Crystals of space group Pmm2 that contain nitrogen, with calculated minimum optical phonon frequency, maximum zone-centre phonon frequency without LO shift, lattice parameter a and formation energy

Calculations with PET-MAD-S 1.6 in UPET gave the minimum optical phonon frequency, maximum zone-centre phonon frequency without LO shift, lattice parameter a and formation energy of the 8 crystals of space group Pmm2 that contain nitrogen listed here.

```
crystal    min. optical phonon at Γ (cm⁻¹)  max. phonon at Γ, no LO shift (cm⁻¹)  a (Å)  formation energy (eV/atom)
AlAsPN                             -379.86                                 711.4  3.329                       -0.15
Sc2AlGaN4                          -213.69                                 683.5  3.447                       -1.48
Ti2V2CN3                           -119.31                                 645.8  2.983                       -1.43
InBSbN                              -73.79                                1021.2  2.717                       -0.01
GaBSbN                              -45.28                                1080.7  2.675                       -0.04
WMoN2                                80.96                                 577.4  2.846                       -0.32
AlGaSbN                              94.03                                 735.7  3.187                       -0.23
AlBSbN                              120.48                                 843.7  2.751                        0.00
```

No crystal in the table exceeded GaBSbN in maximum zone-centre phonon frequency without LO shift, which came to 1080.7 cm⁻¹, and none fell below WMoN2, at 577.4 cm⁻¹. The table showed a tendency for crystals of higher formation energy to have a higher maximum zone-centre phonon frequency without LO shift. Not every crystal followed this tendency. WMoN2, with a formation energy of -0.32 eV/atom, had a higher formation energy than Sc2AlGaN4 (-1.48 eV/atom), yet its maximum zone-centre phonon frequency without LO shift of 577.4 cm⁻¹ was lower than the 683.5 cm⁻¹ of Sc2AlGaN4. Averaged over the 3 crystals that contain boron, the maximum zone-centre phonon frequency without LO shift was 981.9 cm⁻¹, and over the rest 670.8 cm⁻¹. A negative entry among the tabulated phonon frequencies marked an imaginary mode and meant that the structure was not stable in this form.